The table below lists the density of states near the Fermi level and substitution energy of 20 point defects in crystals that contain indium, as calculated with PBEsol in Quantum ESPRESSO.

```
crystal     crystal structure                                                               defect  DOS within 0.4 eV of the Fermi level (states/eV per atom)  substitution energy (eV)
In4CN3                  Pm-3m                                           As-doped, cell of 32 atoms                                                       0.30                      -0.8
GaInPt           half-Heusler                                           Ni-doped, cell of 24 atoms                                                       0.42                       0.9
SrAl2InAs                P3m1                                           Pb-doped, cell of 30 atoms                                                       0.35                       0.9
GaInTe2                  R-3m                                           Zn-doped, cell of 28 atoms                                                       0.32                       0.2
ScZr2InN4                 R3m                                           Cd-doped, cell of 32 atoms                                                       0.19                       0.1
InN                 rock salt                                           Pb-doped, cell of 32 atoms                                                       0.07                       1.7
Nb3In                   Pm-3n                                           Hg-doped, cell of 32 atoms                                                       1.29                       0.3
LaInAu                  P-62m                                           Ag-doped, cell of 27 atoms                                                       0.56                       0.8
Al3InC3                 P-6m2                                            N-doped, cell of 28 atoms                                                       0.23                      -2.9
Al4In2As5P               P3m1                                           Be-doped, cell of 36 atoms                                                       0.34                       1.1
LiInO                  P4/mmm                                            N-doped, cell of 24 atoms                                                       0.22                       4.3
Al2In2PN3                Pmm2                                           Pb-doped, cell of 32 atoms                                                       0.16                       3.0
In3Au2Pd                 Cmmm                                           Pt-doped, cell of 36 atoms                                                       0.37                       0.3
InCu3O2                  R-3m                                            F-doped, cell of 24 atoms                                                       0.17                      -0.4
In                        fcc                                           Ag-doped, cell of 27 atoms                                                       0.46                       0.3
GaInAsN                  P3m1                                           Pb-doped, cell of 36 atoms                                                       0.16                       1.1
InCu2Ag3                P-6m2                                           Au-doped, cell of 24 atoms                                                       0.28                      -0.2
InAg3                    Cmmm  Pt-doped, +0.5% biaxial strain in the (110) plane, cell of 32 atoms                                                       0.30                      -0.5
InMo6Se8                  R-3                                            B-doped, cell of 30 atoms                                                       0.52                       2.9
Ca3InO                  Pm-3m                                           Cd-doped, cell of 35 atoms                                                       0.46                       1.1
```

No clear relation between substitution energy and density of states near the Fermi level is apparent in this table.

The energies listed are for neutral defects, the atoms being exchanged with the pure elements.